### Computed values of band gap and lattice parameter a, crystals of space group I4mm that contain oxygen

For 11 crystals of space group I4mm that contain oxygen, we calculated the band gap and lattice parameter a with PBE+D3(BJ), using VASP 6.6.1. The results are collected in the following table. The mean atomic mass in the table is not a calculated result. It follows directly from the formula.

```
crystal     band gap (eV)  mean atomic mass (u)  a (Å)
LaY3I4O4            3.401                    81  5.615
Bi4Br3ClO4          2.244                    98  5.555
ZnPb3O4             1.704                    94  5.703
YBiTeO2             0.922                    91  3.940
SnPb3O4             0.833                   101  5.631
Sn3PbO4             0.238                    78  5.489
ZnCu3O4             0.000                    40  5.466
Ca3AsPO7            0.000                    28  3.861
Ca3BiAsO7           0.000                    43  4.069
Ca3TaAsO7           0.000                    41  3.990
Ca3TaBiO7           0.000                    52  3.861
```

- Crystals with a higher mean atomic mass mostly have a larger band gap as well.
- SnPb3O4 and LaY3I4O4 go against this tendency. With a mean atomic mass of 101 u, SnPb3O4 is above LaY3I4O4 (81 u), while the band gap of SnPb3O4, 0.833 eV, is smaller than that of LaY3I4O4, 3.401 eV.
- Among the entries, 4 crystals contain calcium. Their band gap averages 0.000 eV, and that of the other crystals 1.335 eV.

The band gaps here come from PBE+D3(BJ), which usually gives values below the measured ones.